# Ionisation energy, minimum direct gap and electron affinity of films that contain tin

For 9 films that contain tin, the ionisation energy, minimum direct gap and electron affinity were calculated with rev-vdW-DF2 in CP2K 2026.2 and are given in the table. The crystal structures were relaxed with PBE before these calculations.

```
crystal         crystal structure             film  ionisation energy (eV)  minimum direct gap (eV)  electron affinity (eV)
SiSnC2(110)                 I-42d            6.7 Å                     5.3                    0.518                   4.781
Si2Ge2SnC(100)               Imm2            3.8 Å                     5.1                    1.123                   4.224
Sr2ZrSnO6(100)             P4/mbm            8.7 Å                     6.2                    2.019                   4.148
Si3Ge3SnC(010)                 Cm            3.8 Å                     4.8                    0.845                   4.049
SnGeSiC(11-20)               P3m1            3.7 Å                     4.6                    0.697                   3.927
Ge5Sn(11-20)                 P3m1  6.3 Å, H-capped                     4.8                    1.258                   3.886
SiGe2Sn(11-20)               P3m1  8.3 Å, H-capped                     4.8                    1.488                   3.596
Si2Ge3Sn(100)              Pmn2_1  6.2 Å, H-capped                     4.9                    1.588                   3.463
Si2Sn(110)                   Imma  5.8 Å, H-capped                     5.2                    2.740                   2.963
```

Where the electron affinity is larger, the minimum direct gap is usually smaller. This does not hold for Sr2ZrSnO6(100) and Ge5Sn(11-20). The electron affinity of Sr2ZrSnO6(100) is larger, 4.148 eV against 3.886 eV, while its minimum direct gap is larger, 2.019 eV against 1.258 eV.